## Calculated minimum direct gap, electron affinity and ionisation energy of films with (10-10) faces

Listed here are the minimum direct gap, electron affinity and ionisation energy of 8 films with (10-10) faces, each value calculated with WC in GPAW 26.7.0. The structures used here were relaxed beforehand with PBEsol.

```
crystal        crystal structure    film  minimum direct gap (eV)  electron affinity (eV)  ionisation energy (eV)
SiO2(10-10)               P3_221  11.4 Å                     2.63                   4.774                    7.41
ScAuO2(10-10)           P6_3/mmc  13.9 Å                     2.11                   3.337                    5.21
CdTe(10-10)             wurtzite   4.0 Å                     1.95                   3.354                    5.30
AlAs(10-10)             wurtzite   6.9 Å                     1.66                   3.893                    5.42
ZnSe(10-10)             wurtzite  13.8 Å                     1.61                   4.064                    5.68
BP(10-10)               wurtzite  13.8 Å                     1.50                   4.268                    4.76
InSb(10-10)             wurtzite  11.9 Å                     0.62                   3.822                    4.45
InAs(10-10)             wurtzite  14.9 Å                     0.39                   4.454                    4.85
```

No crystal here has an ionisation energy above that of SiO2(10-10) (7.41 eV) or below that of InSb(10-10) (4.45 eV). The minimum direct gap tends to grow with the ionisation energy, with some exceptions. I note ZnSe(10-10) and ScAuO2(10-10) as one departure from the rule. The ionisation energy of ZnSe(10-10) (5.68 eV) is higher than that of ScAuO2(10-10) (5.21 eV), and still its minimum direct gap, 1.61 eV, is smaller than 2.11 eV. With an ionisation energy of 4.76 eV for BP(10-10) and 4.85 eV for InAs(10-10), the two are close in ionisation energy. Their minimum direct gap, however, is 1.50 eV and 0.39 eV.